### Values of volume per atom, density and density of states near the Fermi level for crystals of two elements

Here 8 crystals of two elements are listed with volume per atom, density and density of states near the Fermi level. These values were calculated in VASP with r2SCAN+D3(BJ). The mean atomic mass is not a calculated result. It follows from the formula.

```
crystal  structure  volume per atom (Å³)  density (g/cm³)  mean atomic mass (u)  DOS within 0.2 eV of the Fermi level (states/eV per atom)
BaGe2    CdI2 type                 27.45            5.699                  94.2                                                       0.10
GaS      NiAs type                 17.65            4.789                  50.9                                                       0.28
HgS      rock salt                 20.74            9.313                 116.3                                                       0.43
TaS2     CdI2 type                 19.32            7.020                  81.7                                                       0.50
PbP         P4/mmm                 24.51            8.068                 119.1                                                       0.50
TaSe2         R-3m                 22.25            8.430                 113.0                                                       0.53
CuSe        P4/nmm                 18.61            6.358                  71.3                                                       0.68
BiI      rock salt                 36.97            7.544                 167.9                                                       0.82
```

Of the crystals in the table, HgS has the highest density, at 9.313 g/cm³. The lowest density belongs to GaS, at 4.789 g/cm³. The table shows a tendency. As the density grows, the mean atomic mass mostly grows as well.

Compare HgS with BiI. The density of HgS is higher: 9.313 g/cm³ against 7.544 g/cm³. The mean atomic mass of HgS is lower: 116.3 u against 167.9 u. Each atom of BiI occupies 36.97 Å³. Each atom of HgS occupies 20.74 Å³. This is why BiI is less dense, even with heavier atoms. Density is the mean atomic mass divided by the volume per atom.